**Calculated values of volume per atom and density for crystals that contain lithium**

The following table gives the volume per atom and density for 10 crystals that contain lithium. These values come from r2SCAN calculations carried out in VASP 6.6.1. Mean atomic masses are obtained from the formula and are not results of the calculations. Some of these crystals exist only on paper, and calculations of this kind cannot show whether all of them can be made.

| crystal | volume per atom (Å³) | mean atomic mass (u) | density (g/cm³) |
|---|---|---|---|
| Li2F (CdI2 type) | 11.77 | 11 | 1.5 |
| LiC6 (P6/mmm) | 8.40 | 11 | 2.2 |
| Li6BrClO2 (P4/mmm) | 11.80 | 19 | 2.7 |
| NaLiY2S4 (C2/m) | 21.50 | 42 | 3.2 |
| LiAlSe2 (I-42d) | 23.18 | 48 | 3.4 |
| LiAg3Cl4 (P-43m) | 24.97 | 59 | 3.9 |
| Li2Sn5 (P4/mbm) | 23.41 | 87 | 6.2 |
| LiMgPdSn (P4/nmm) | 17.17 | 64 | 6.2 |
| LiCu5 (P6/mmm) | 13.48 | 54 | 6.7 |
| LiAuSb (P4/nmm) | 22.42 | 109 | 8.0 |

Of the crystals in the table, LiAg3Cl4 has the largest volume per atom (24.97 Å³) and LiC6 the smallest volume per atom (8.40 Å³). Crystals with a larger volume per atom tend to have a higher mean atomic mass as well. LiAlSe2 departs from this trend. Its volume per atom is larger than that of LiMgPdSn (23.18 Å³ against 17.17 Å³), yet its mean atomic mass is lower (48 u against 64 u).